## Band gap on the k-point mesh and maximum atomic spin moment of crystals of space group Cm

The following table holds calculated values. It gives the band gap on the k-point mesh and maximum atomic spin moment for 11 crystals of space group Cm. The calculations used r2SCAN in VASP 6.6.1. The geometries come from an earlier relaxation with PBE+U, a separate method. Zero stands for any gap under 0.1 eV. The formula of each crystal gives its mean atomic mass. No calculation is involved in that value.

| crystal | gap on the k-point mesh (eV) | mean atomic mass (u) | max. spin moment of an atom (μB) |
|---|---|---|---|
| Sr5V2CrO10 | 0.0 | 42 | 2.79 |
| Rb3Mn8O17 | 0.0 | 35 | 3.11 |
| Sr3CaMn2O6 | 0.0 | 42 | 3.74 |
| VAgO3 | 1.5 | 41 | 0.00 |
| Mn6CrBiO12 | 0.0 | 39 | 3.88 |
| VTl3F7 | 0.7 | 72 | 0.97 |
| CaV4Mn3O12 | 0.0 | 30 | 4.36 |
| MgCr3Fe2O8 | 0.1 | 30 | 4.08 |
| LiGa3Ni2O8 | 0.4 | 33 | 1.71 |
| KHf2FeF11 | 1.3 | 44 | 3.73 |
| KV4Bi5O18 | 1.6 | 56 | 0.00 |

In most cases, the crystal with the larger band gap on the k-point mesh has the smaller maximum atomic spin moment. MgCr3Fe2O8 and Sr5V2CrO10 go against this tendency. The band gap on the k-point mesh of MgCr3Fe2O8 is larger, at 0.1 eV against 0.0 eV. Yet its maximum atomic spin moment is larger, at 4.08 μB against 2.79 μB. 4 crystals in the table contain manganese. Their mean maximum atomic spin moment is 3.77 μB. The mean for the other crystals is 1.90 μB.